# Crystals of space group I4/mmm that contain gallium: computed lattice parameter c, c-axis Drude plasma energy, density and basal-plane phonon-limited resistivity at 300 K

Using the unnamed code at the PBEsol level, we obtain the lattice parameter c, c-axis Drude plasma energy, density and basal-plane phonon-limited resistivity at 300 K of 6 crystals of space group I4/mmm that contain gallium, listed in the table.

| crystal | c (Å) | c-axis Drude plasma energy (eV) | density (g/cm³) | basal-plane phonon-limited resistivity at 300 K (μΩ cm) |
|---|---|---|---|---|
| SrGa4 | 10.6383 | 2.99 | 5.930 | 14 |
| Ti2GaCu | 7.5133 | 4.09 | 6.586 | 19 |
| TiGa3 | 8.6768 | 4.33 | 7.014 | 11 |
| ZrGa3 | 9.0390 | 4.81 | 7.402 | 13 |
| NbGa3 | 8.6771 | 2.44 | 8.120 | 24 |
| TaGa3 | 8.6326 | 2.67 | 10.524 | 27 |

Crystals with a higher c-axis Drude plasma energy mostly have a lower basal-plane phonon-limited resistivity at 300 K. Ti2GaCu departs from this tendency. Its c-axis Drude plasma energy is higher than that of SrGa4 (4.09 eV against 2.99 eV), but its basal-plane phonon-limited resistivity at 300 K is higher (19 μΩ cm against 14 μΩ cm).